Calculated volume per atom, transverse speed of sound and elastic constant C33 for crystals of space group P6/mmm

The table holds the volume per atom, transverse speed of sound and elastic constant C33 of 12 crystals of space group P6/mmm. All values are my own calculations with PBEsol, run in the unnamed plane-wave code.

\begin{tabular}{lrrr}
\hline
crystal & volume per atom (Å³) & transverse speed of sound (km/s) & C33 (GPa) \\
\hline
Ni3AuSn2 & 16.4 & 2.27 & 245.73 \\
YIr5 & 16.9 & 2.59 & 542.68 \\
TiNbB4 & 8.7 & 6.58 & 477.46 \\
CaPd5 & 17.5 & 2.59 & 269.63 \\
WO3 & 15.0 & 4.27 & 596.29 \\
LuRu3Si2 & 15.5 & 3.03 & 333.93 \\
InNi3Sn2 & 16.8 & 2.60 & 246.87 \\
Mn3Ge2Sn & 15.4 & 3.39 & 251.75 \\
BaLi5 & 28.1 & 1.65 & 17.22 \\
Ta4Cu3 & 14.9 & 2.53 & 407.27 \\
LaAg2 & 23.3 & 1.53 & 48.04 \\
ThCu2 & 18.5 & 1.86 & 121.36 \\
\hline
\end{tabular}

- Of all entries, BaLi5 comes out with the largest volume per atom (28.1 Å³), while TiNbB4 has the smallest (8.7 Å³).
- Crystals with a higher transverse speed of sound mostly have a smaller volume per atom, though not without exceptions.
- LuRu3Si2 does not fit this: its transverse speed of sound is higher than that of Ta4Cu3 (3.03 km/s against 2.53 km/s), yet its volume per atom is larger (15.5 Å³ against 14.9 Å³).
- CaPd5 and Ni3AuSn2 likewise break the pattern. Of the two, CaPd5 has the higher transverse speed of sound, 2.59 km/s against 2.27 km/s for Ni3AuSn2. Even so, the volume per atom I obtained for CaPd5, 17.5 Å³, is larger than the 16.4 Å³ of Ni3AuSn2.